# Crystals of space group P3m1 compared by volume per atom, density and formation energy

We calculated the volume per atom, density and formation energy of 13 crystals of space group P3m1 with PBE+D3(BJ), using GPAW, and collected the results in the table below. We list the mean atomic mass for reference. It is taken from the formula rather than computed.

```
crystal,volume per atom (Å³),mean atomic mass (u),density (g/cm³),formation energy (eV/atom)
BiSbTe,32.28,153,7.9,-0.087
Zn3In2Te6,30.54,108,5.9,-0.270
GeSn3Se4S4,23.13,73,5.2,-0.388
Zn2PBr,23.36,60,4.3,-0.407
MoSnSe2S2,20.69,73,5.8,-0.408
SiSnS4,20.14,46,3.8,-0.560
Mo4Te3Se2S3,20.12,85,7.0,-0.616
HfSn3Se6S2,24.52,89,6.1,-0.672
Nb4Te3Se5,22.74,96,7.0,-0.687
W4Se3S5,18.26,94,8.6,-0.805
HfSbCl,23.12,112,8.0,-0.889
ZrSn2SeS5,22.67,63,4.6,-0.897
TiSnS4,20.59,49,4.0,-0.951
```

The highest density in the table belongs to W4Se3S5 (8.6 g/cm³), and the lowest to SiSnS4 (3.8 g/cm³). There is a tendency for a higher mean atomic mass to come with a higher density, with some exceptions. For Zn3In2Te6 against Mo4Te3Se2S3 it works the other way: the higher mean atomic mass belongs to Zn3In2Te6 (108 u against 85 u), but the density of Zn3In2Te6 is lower (5.9 g/cm³ against 7.0 g/cm³). Zn3In2Te6 has the heavier atoms but still the lower density, since they are spread over 30.54 Å³ per atom, compared with 20.12 Å³ in Mo4Te3Se2S3. Likewise, BiSbTe has a higher mean atomic mass than W4Se3S5 (153 u vs. 94 u) but a density that is lower (7.9 g/cm³ vs. 8.6 g/cm³). A volume per atom of 32.28 Å³, against 18.26 Å³ for W4Se3S5, is what makes BiSbTe the less dense crystal, despite its heavier atoms. Among the 6 crystals that contain tin, the mean density comes to 4.9 g/cm³. The other crystals reach a mean of 7.0 g/cm³.